Calculated minimum optical phonon frequency, maximum zone-centre phonon frequency without LO shift and density of crystals of three elements

The table below lists the minimum optical phonon frequency, maximum zone-centre phonon frequency without LO shift and density of 11 crystals of three elements, as calculated with PET-OMat-S in UPET 0.3.1.

| crystal | structure | min. optical phonon at Γ (cm⁻¹) | max. phonon at Γ, no LO shift (cm⁻¹) | density (g/cm³) |
|---|---|---|---|---|
| Cs2PdC2 | P-3m1 | 25.1 | 1829.1 | 4.3 |
| AlMoC2 | P-6m2 | 206.2 | 665.9 | 5.2 |
| MgNi3O4 | Pm-3n | −264.6 | 623.7 | 5.6 |
| GeSn5C4 | Imm2 | 65.0 | 586.5 | 6.4 |
| Sc3BBi | Pm-3m | 104.8 | 490.8 | 5.7 |
| Al2CuAg2 | R3m | 51.5 | 346.6 | 6.9 |
| Ga2TlP3 | I-4m2 | 50.1 | 336.4 | 5.2 |
| AlNiCu2 | P4/mmm | 166.0 | 306.7 | 7.4 |
| TiFe3Co2 | Cmmm | 127.6 | 287.6 | 7.7 |
| TaCoSn | half-Heusler | 173.3 | 246.1 | 11.2 |
| ScZn3Ag4 | Im-3m | −26.7 | 217.8 | 8.0 |

- Of all the entries, TaCoSn shows the highest density (11.2 g/cm³) and Cs2PdC2 the lowest (4.3 g/cm³).
- As a rule, those crystals whose maximum zone-centre phonon frequency without LO shift is higher have a density that is lower.
- Not every pair follows the trend. GeSn5C4, whose maximum zone-centre phonon frequency without LO shift is higher than that of Ga2TlP3 (586.5 cm⁻¹ versus 336.4 cm⁻¹), has a density of 6.4 g/cm³, which is higher than the 5.2 g/cm³ found for Ga2TlP3.
- A mean density of 5.3 g/cm³ is found for the 3 entries that contain carbon, against 7.2 g/cm³ for the rest of the table.

The negative entries among the phonon frequencies represent imaginary modes, and a structure that has them is not stable in the form for which they were computed.